The table lists the band gaps of 14 crystals of space group P-4m2, calculated with PBE0 in VASP. The calculations used crystal structures relaxed with PBEsol. The mean atomic mass given in the table is obtained from the formula, not from the calculations.

```
crystal        mean atomic mass (u)  band gap (eV)
Hf2NiPtGe2                    126.0            1.3
NaAgHgTe2                     117.3            1.1
GaInSb2                       107.0            1.1
CuAgI2                        106.3            3.1
KNaHgTe2                      103.6            1.2
Ga3InSb4                      101.4            1.4
Cu2IBr                         83.5            3.1
AlInAs2                        72.9            2.1
GaBAs2                         57.6            1.8
B2SbAs                         54.6            2.1
ZnCdO2                         52.4            2.1
YScN2                          40.5            3.7
ZrHf2Si4SnO16                  39.0            5.8
ScGaN2                         35.7            3.9
```

GaInSb2 and CuAgI2 differ little in mean atomic mass (107.0 u against 106.3 u) but clearly in band gap (1.1 eV against 3.1 eV). A higher mean atomic mass usually goes together with a smaller band gap in this table. One exception is CuAgI2. Its mean atomic mass is higher than that of GaBAs2 (106.3 u against 57.6 u), but its band gap, 3.1 eV, is larger than that of GaBAs2, 1.8 eV. The same kind of exception occurs for Cu2IBr and B2SbAs. Although Cu2IBr has the higher mean atomic mass of the two (83.5 u against 54.6 u), its band gap is larger: 3.1 eV against 2.1 eV.